## Outward shift of the neighbours, maximum shift of a host atom, maximum gap near the Fermi level and defect formation energy across point defects in crystals that contain selenium

For 11 point defects in crystals that contain selenium we have calculated the outward shift of the neighbours, maximum shift of a host atom, maximum gap near the Fermi level and defect formation energy with PBE+D3(BJ), and the runs were done in VASP. The results are tabulated below.

| crystal | crystal structure | defect | mean outward shift of neighbours (Å) | max. shift of a host atom (Å) | max. gap near the Fermi level (eV) | defect formation energy (eV) |
|---|---|---|---|---|---|---|
| InSe | P-6m2 | Se vacancy (site 2 of 2), cell of 31 atoms | −0.267 | 0.271 | 0.33 | 2.34 |
| BiSb3Te3Se3 | R3m | Se vacancy (next to 6 Sb), cell of 29 atoms | −0.131 | 0.287 | 0.25 | 2.05 |
| Ga2In2Se3S | P3m1 | S vacancy, cell of 31 atoms | −0.068 | 0.078 | 0.52 | 3.38 |
| WSeS | Pm | Se vacancy (site 4 of 4), cell of 23 atoms | −0.067 | 0.104 | 0.35 | 2.95 |
| WTeSe | P-6m2 | Se-on-Te antisite, cell of 24 atoms | −0.037 | 0.039 | 0.77 | −0.79 |
| WMoSeS3 | P3m1 | S vacancy (site 3 of 6), cell of 35 atoms | −0.031 | 0.031 | 0.27 | 3.53 |
| Mo2SeS3 | P3m1 | S-on-Se antisite, cell of 24 atoms | −0.020 | 0.020 | 0.74 | −0.56 |
| Mo4Se3S5 | Cm | Se-on-S antisite (site 4 of 5), cell of 24 atoms | 0.022 | 0.033 | 0.73 | 0.48 |
| HfSn3SeS7 | P3m1 | Se-on-S antisite (site 4 of 7), cell of 36 atoms | 0.037 | 0.041 | 0.63 | 0.28 |
| Mo2TeSeS2 | P3m1 | Te-on-Mo antisite (next to 6 S), cell of 24 atoms | 0.132 | 0.142 | 0.32 | 5.14 |
| HfSe2 | CdI2 type | Se vacancy, −1.5% biaxial strain in the (0001) plane, cell of 26 atoms | 0.281 | 0.281 | 0.49 | 1.44 |

Maximum gap near the Fermi level runs from 0.25 eV for the Se vacancy in BiSb3Te3Se3 up to 0.77 eV for the Se-on-Te antisite in WTeSe. By and large, the defect formation energy falls as the maximum gap near the Fermi level rises. Crystals whose maximum gap near the Fermi level is larger tend to have a defect formation energy that is lower. Compare the S vacancy in Ga2In2Se3S and the Se vacancy in BiSb3Te3Se3. Although the S vacancy in Ga2In2Se3S has the larger maximum gap near the Fermi level (0.52 eV, with 0.25 eV for the Se vacancy in BiSb3Te3Se3), its defect formation energy is higher, at 3.38 eV against 2.05 eV.

The energies listed are for neutral defects, referenced to the pure elements for the atoms added or removed.